**Calculated outward shift of the neighbours, defect formation energy and maximum shift of a host atom for point defects in crystals that contain aluminium**

So what's in the table: 17 point defects in crystals that contain aluminium, with outward shift of the neighbours, defect formation energy and maximum shift of a host atom for each, worked out using PET-OMat-S in UPET.

| crystal | crystal structure | defect | mean outward shift of neighbours (Å) | defect formation energy (eV) | max. shift of a host atom (Å) |
|---|---|---|---|---|---|
| AlInO3 | Cm | In vacancy (4-fold site), cell of 29 atoms | 0.067 | 7.00 | 0.414 |
| Y3ScAl4In4N12 | P3m1 | N vacancy (site 1 of 6), cell of 23 atoms | 0.040 | 3.72 | 0.113 |
| ScAl2N3 | P3m1 | N vacancy (next to 1 Al and 3 Sc), cell of 23 atoms | -0.021 | 3.69 | 0.028 |
| YAlO3 | R3 | Al-on-Y antisite (site 1 of 2), cell of 40 atoms | -0.197 | 3.21 | 0.244 |
| Ti3Al2MoN2 | P3m1 | N vacancy (next to 3 Mo and 3 Ti), cell of 31 atoms | -0.013 | 2.58 | 0.065 |
| Al3CoNi2 | Cmmm | Al vacancy (next to 2 Co and 6 Ni), cell of 23 atoms | -0.020 | 2.56 | 0.033 |
| Al3Ga2Sb2As3 | R3m | Sb vacancy (next to 4 Al), cell of 29 atoms | -0.272 | 2.55 | 0.476 |
| La2MgZn3Al4 | P-4m2 | Mg-on-La antisite, cell of 30 atoms | -0.007 | 2.51 | 0.074 |
| AlGa2P3 | P3m1 | P-on-Ga antisite (site 2 of 2), cell of 24 atoms | -0.019 | 2.42 | 0.126 |
| Al5InAs6 | Cm | As vacancy (site 2 of 6), cell of 23 atoms | -0.107 | 2.40 | 0.737 |
| TiTa2NbAl12 | Pmmm | Al vacancy (site 1 of 6), cell of 31 atoms | -0.033 | 2.09 | 0.063 |
| Ga3AlN4 | P3m1 | Ga-on-Al antisite, cell of 32 atoms | 0.050 | 1.85 | 0.059 |
| AlGaAsN | P3m1 | Ga-on-N antisite, cell of 36 atoms | 0.324 | 1.83 | 0.390 |
| TiNbAl12W2 | Pmmm | Al vacancy (site 1 of 6), cell of 31 atoms | -0.043 | 1.19 | 0.092 |
| Al2Ni3Cu3 | P-4m2 | Cu-on-Ni antisite (site 1 of 3), cell of 32 atoms | 0.013 | 0.45 | 0.044 |
| Al2InAsP2 | P3m1 | As-on-P antisite (next to 3 Al and 1 In), cell of 24 atoms | 0.059 | 0.15 | 0.084 |
| Al3Ga3In2N8 | Pm | Al-on-Ga antisite (site 1 of 3), cell of 32 atoms | -0.052 | -1.77 | 0.055 |

Sorting by defect formation energy doesn't put maximum shift of a host atom in any recognisable order here. Of the crystals listed, 4 contain arsenic. Their maximum shift of a host atom averages 0.422 Å, against 0.108 Å for the remaining ones.

These are neutral defects, and any atom added or removed is exchanged with its pure element.